# Crystals that contain titanium compared by effective electron mass and band gap

The following table collects calculated effective electron mass and band gap for 9 crystals that contain titanium. We obtain them with mBJ in VASP 6.6.1. The crystal structures come from an earlier relaxation with PBEsol. These calculations leave open whether every crystal here can be made. Some of them exist only on paper.

```
crystal                    electron mass (mₑ)  band gap (eV)
TiCdH2O4 (Pm)                            2.98           3.48
Hf2TiPb3O9 (P3m1)                        2.10           3.39
ZrHfTiPb3O9 (P3m1)                       1.98           3.36
HfTi3O8 (C222)                           0.98           3.29
SrCaTi2O6 (Amm2)                         0.85           3.06
SrTiO3 (cubic perovskite)                0.76           2.89
Ti2N2O (Cmc2_1)                          1.03           2.75
ZrTiGe2O6 (I4mm)                         0.46           2.49
TiSi2C3 (P3m1)                           0.65           1.61
```

As a rule, the band gap is larger where the effective electron mass is larger. The tendency does not hold for Ti2N2O and SrCaTi2O6. Although Ti2N2O has a larger effective electron mass (1.03 mₑ against 0.85 mₑ), its band gap is smaller than that of SrCaTi2O6 (2.75 eV against 3.06 eV). On average, the band gap is 3.35 eV for the 3 crystals that contain hafnium and 2.71 eV for the rest. The band gap ranges from 1.61 eV for TiSi2C3 to 3.48 eV for TiCdH2O4.